Electron affinity, band gap and ionisation energy across a set of films that contain oxygen

For 7 films that contain oxygen, the table gives electron affinity, band gap and ionisation energy as calculated with AM05 in Quantum ESPRESSO. All structures come from an earlier relaxation with PBEsol, a different method.

| crystal | crystal structure | film | electron affinity (eV) | band gap (eV) | ionisation energy (eV) |
|---|---|---|---|---|---|
| GeO2(001) | rutile | 7.2 Å | 6.4 | 0.572 | 6.93 |
| TiO2(010) | Pbca | 13.8 Å | 5.4 | 2.320 | 7.69 |
| Cd2SnO4(010) | – | 10 Å, Cd at the surface | 5.2 | 0.683 | 5.84 |
| CdGeSnO4(010) | – | 10 Å, Ge at the surface | 4.5 | 1.480 | 5.94 |
| Al2O3(001) | C2/m | 10.9 Å | 3.8 | 2.722 | 6.54 |
| ScInO3(001) | C2/m | 13.1 Å | 3.6 | 2.763 | 6.40 |
| Al3GaO6(100) | – | 12 Å, Ga at the surface | 3.4 | 3.651 | 7.08 |

The band gap and the electron affinity tend to move in opposite directions: a crystal whose band gap is larger usually has a smaller electron affinity. TiO2(010) runs against this: its band gap is larger than that of Cd2SnO4(010) (2.320 eV against 0.683 eV), yet its electron affinity, 5.4 eV, is larger than the 5.2 eV of Cd2SnO4(010).